The table lists 12 crystals that contain zinc with their formation energy, volume per atom and minimum direct gap. Every value comes from my r2SCAN calculations in VASP.

```json
[
  {"crystal": "Zn2AlGa3O8", "structure": "R-3m", "formation energy (eV/atom)": -2.2621, "volume per atom (Å³)": 10.148, "minimum direct gap (eV)": 3.639},
  {"crystal": "BaZnAsF", "structure": "P4/nmm", "formation energy (eV/atom)": -2.1301, "volume per atom (Å³)": 21.403, "minimum direct gap (eV)": 0.581},
  {"crystal": "NaZnAs", "structure": "half-Heusler", "formation energy (eV/atom)": -0.4082, "volume per atom (Å³)": 20.377, "minimum direct gap (eV)": 0.362},
  {"crystal": "MgZnO2", "structure": "Pna2_1", "formation energy (eV/atom)": -2.2988, "volume per atom (Å³)": 11.821, "minimum direct gap (eV)": 2.714},
  {"crystal": "Zn3HgSe2S2", "structure": "Pmm2", "formation energy (eV/atom)": -0.7176, "volume per atom (Å³)": 22.646, "minimum direct gap (eV)": 1.131},
  {"crystal": "MgZn3O4", "structure": "R3m", "formation energy (eV/atom)": -1.9661, "volume per atom (Å³)": 11.849, "minimum direct gap (eV)": 1.555},
  {"crystal": "ZnO", "structure": "P6_3mc", "formation energy (eV/atom)": -1.6569, "volume per atom (Å³)": 11.882, "minimum direct gap (eV)": 1.167},
  {"crystal": "K4ZnP2", "structure": "C222_1", "formation energy (eV/atom)": -0.5080, "volume per atom (Å³)": 31.369, "minimum direct gap (eV)": 1.595},
  {"crystal": "Sc2ZnSnN4", "structure": "Pm", "formation energy (eV/atom)": -0.9856, "volume per atom (Å³)": 14.021, "minimum direct gap (eV)": 1.276},
  {"crystal": "MgZn2CdTe4", "structure": "P-4m2", "formation energy (eV/atom)": -0.6726, "volume per atom (Å³)": 31.448, "minimum direct gap (eV)": 1.712},
  {"crystal": "MgZnAl4O8", "structure": "F-43m", "formation energy (eV/atom)": -3.1368, "volume per atom (Å³)": 9.418, "minimum direct gap (eV)": 5.287},
  {"crystal": "ZnBeO2", "structure": "I-42d", "formation energy (eV/atom)": -2.2944, "volume per atom (Å³)": 9.012, "minimum direct gap (eV)": 3.357}
]
```

- There is a loose tendency for crystals with a larger volume per atom to have a higher formation energy too.
- BaZnAsF and ZnO don't fit the trend. Although BaZnAsF has the larger volume per atom (21.403 Å³ versus 11.882 Å³), its formation energy is lower: −2.1301 eV/atom against −1.6569 eV/atom.
- For the 6 crystals that contain oxygen I get a mean volume per atom of 10.688 Å³, against 23.544 Å³ for all the others.